**Bulk modulus and mean nearest-neighbour distance of crystals that contain zinc: calculated values**

The table lists the bulk modulus and mean nearest-neighbour distance of 9 crystals that contain zinc, as calculated with MACE-MPA-0+D3(BJ) in MACE 0.3.16.

```
crystal         structure  bulk modulus (GPa)  mean nearest-neighbour distance (Å)
Rb2ZnNiCl6          P-3m1               19.95                                 2.63
Mg5ZnHg2Te4S4          P1               39.95                                 2.54
Zn5Te3Se2              Cm               54.72                                 2.51
Zn3In3As2PTe3          Cm               58.29                                 2.50
Zn5CdTe2S4             Cm               63.02                                 2.40
MgZn3CdS5             R3m               69.48                                 2.36
ScZnAlO4             Imma              181.22                                 1.97
Na2ZnSiO4          C222_1               72.44                                 1.84
MgZn3Si2Ge2O12         P1               67.09                                 1.76
```

For ScZnAlO4 a bulk modulus of 181.22 GPa was obtained, the highest in the set, and for Rb2ZnNiCl6 one of 19.95 GPa, the lowest. Where the mean nearest-neighbour distance is larger, the bulk modulus is mostly lower. Against the trend, a larger mean nearest-neighbour distance is found for ScZnAlO4 than for MgZn3Si2Ge2O12 (1.97 Å and 1.76 Å), whereas the bulk modulus of ScZnAlO4 is higher: 181.22 GPa, compared with 67.09 GPa. The mean bulk modulus is 106.92 GPa for the 3 crystals that contain oxygen and 50.90 GPa for all others.